Elastic constant C44 and maximum zone-centre phonon frequency without LO shift for crystals that contain oxygen

Below are the elastic constant C44 and maximum zone-centre phonon frequency without LO shift of 7 crystals that contain oxygen. These were computed, not measured. We used rigid-ion Morse as run in LAMMPS.

```
crystal      structure  C44 (GPa)  max. phonon at Γ, no LO shift (cm⁻¹)
ZrZnO3             R-3      34.65                                786.81
TiSiO4         P-42_1m     127.50                                961.53
TiO2            P3_221      11.73                                951.45
ZrMn2SnO6           R3     106.46                                837.43
SiGeO4           F-43m      62.67                               1111.52
Ba4Zr3SnO12     P4/mmm      85.97                                829.30
Ca2MgO3          P-3m1      86.53                                625.63
```

Knowing the maximum zone-centre phonon frequency without LO shift did not help to predict the elastic constant C44 here. The two were not clearly related. TiSiO4 and TiO2 had nearly the same maximum zone-centre phonon frequency without LO shift, 961.53 cm⁻¹ and 951.45 cm⁻¹. Their elastic constant C44 differed clearly: 127.50 GPa against 11.73 GPa.